# Calculated volume per atom, band gap and density for crystals that contain calcium

The table lists the volume per atom, band gap and density of 11 crystals that contain calcium, calculated with PBE in Quantum ESPRESSO. The mean atomic mass is not a result of the calculations but follows from the formula.

| crystal | volume per atom (Å³) | mean atomic mass (u) | band gap (eV) | density (g/cm³) |
|---|---|---|---|---|
| CaZr2SnO6 (Pmm2) | 15.3 | 44 | 2.950 | 4.747 |
| CaS (P6_3/mmc) | 28.3 | 36 | 2.757 | 2.118 |
| SrCaO4 (I422) | 12.9 | 32 | 2.560 | 4.106 |
| SrCaScVO6 (I-4) | 12.0 | 32 | 1.587 | 4.408 |
| CaMgPt3O8 (R3m) | 12.8 | 60 | 1.412 | 7.758 |
| Ca2ZnGe (Fmmm) | 23.8 | 55 | 0.000 | 3.812 |
| CaCoPdAs2 (I-4m2) | 18.2 | 71 | 0.000 | 6.490 |
| Ca2LiAl (Heusler) | 27.4 | 29 | 0.000 | 1.726 |
| CaNi2P2 (I4/mmm) | 14.4 | 44 | 0.000 | 5.064 |
| CaMnCo10 (P6/mmm) | 13.3 | 57 | 0.000 | 7.132 |
| K2Ba3SrCa2 (R3m) | 58.5 | 82 | 0.000 | 2.335 |

In most pairs of crystals, the one with the higher density has the smaller volume per atom. CaCoPdAs2 and SrCaO4 go against this tendency: CaCoPdAs2 has the higher density (6.490 g/cm³ against 4.106 g/cm³), yet its volume per atom is larger (18.2 Å³ against 12.9 Å³). Although CaCoPdAs2 has the larger volume per atom, it is the denser crystal because its atoms are heavier on average: 71 u against 32 u for SrCaO4. Density is mean atomic mass divided by volume per atom, so the heavier atoms outweigh the extra volume. We split the table: the 4 crystals that contain oxygen average 13.2 Å³ in volume per atom, the others 26.3 Å³. The volume per atom peaks at 58.5 Å³ for K2Ba3SrCa2 and bottoms out at 12.0 Å³ for SrCaScVO6.

The calculations do not establish that all of these crystals can be made. Some of them are purely theoretical.